Calculated values of ionisation energy, mean nearest-neighbour distance, electron affinity and minimum direct gap are given for 15 films with (100) faces. All calculations were carried out in VASP at the PBEsol level.

| crystal | crystal structure | film | ionisation energy (eV) | mean nearest-neighbour distance (Å) | electron affinity (eV) | minimum direct gap (eV) |
|---|---|---|---|---|---|---|
| CsAuO(100) | Cmcm | 11.6 Å | 2.88 | 2.298 | 1.588 | 1.3 |
| K2S3(100) | Cmc2_1 | 3.6 Å | 4.80 | 2.442 | 2.901 | 2.0 |
| Mg2CdO3(100) | C2/m | 19.8 Å | 4.77 | 2.124 | 3.032 | 2.1 |
| In5As2P3(100) | I-4m2 | 4.2 Å | 5.22 | 2.513 | 3.637 | 1.7 |
| BAsO4(100) | I-4 | 4.5 Å | 6.46 | 1.489 | 3.721 | 2.8 |
| GaIn4P5(100) | Imm2 | 4.1 Å | 5.43 | 2.412 | 3.728 | 1.7 |
| AlGaInAs3(100) | Imm2 | 4.1 Å | 5.18 | 2.439 | 3.761 | 1.4 |
| AlGa4P5(100) | I-4m2 | 3.9 Å | 5.68 | 2.285 | 3.827 | 2.0 |
| ZrTiO4(100) | I-4m2 | 7.8 Å | 6.82 | 1.907 | 3.848 | 3.2 |
| Ga2InAs2P(100) | I-4m2 | 4.0 Å | 5.01 | 2.387 | 3.868 | 1.1 |
| Ga2In3P5(100) | I-4m2 | 4.0 Å | 5.30 | 2.388 | 3.969 | 1.3 |
| In5SbAs4(100) | I-4m2 | 8.8 Å | 4.73 | 2.643 | 4.058 | 0.7 |
| IrSbTe(100) | Pca2_1 | 16.0 Å | 4.85 | 2.601 | 4.621 | 0.4 |
| Ga3SbAs2(100) | C2 | 6.2 Å | 4.97 | 2.481 | 4.774 | 0.2 |
| MgAs2O6(100) | P4_2/mnm | 4.5 Å | 8.41 | 1.779 | 5.891 | 2.5 |

Of the crystals listed, In5SbAs4(100) has the largest mean nearest-neighbour distance, 2.643 Å, and BAsO4(100) has the smallest mean nearest-neighbour distance, 1.489 Å. In general, the minimum direct gap is smaller where the mean nearest-neighbour distance is larger. Compare K2S3(100) and CsAuO(100): the mean nearest-neighbour distance is larger for K2S3(100) (2.442 Å against 2.298 Å), whereas the minimum direct gap of K2S3(100) is larger (2.0 eV against 1.3 eV). This does not follow the tendency. Similarly, the results for In5As2P3(100) and Ga2InAs2P(100) do not fit the tendency. With 2.513 Å and 2.387 Å, respectively, the mean nearest-neighbour distance is larger for In5As2P3(100), but the minimum direct gap of In5As2P3(100), 1.7 eV, is larger than that of Ga2InAs2P(100), 1.1 eV. A comparison of In5As2P3(100) and Ga3SbAs2(100) shows that a similar mean nearest-neighbour distance (2.513 Å, 2.481 Å) does not imply a similar minimum direct gap (1.7 eV, 0.2 eV).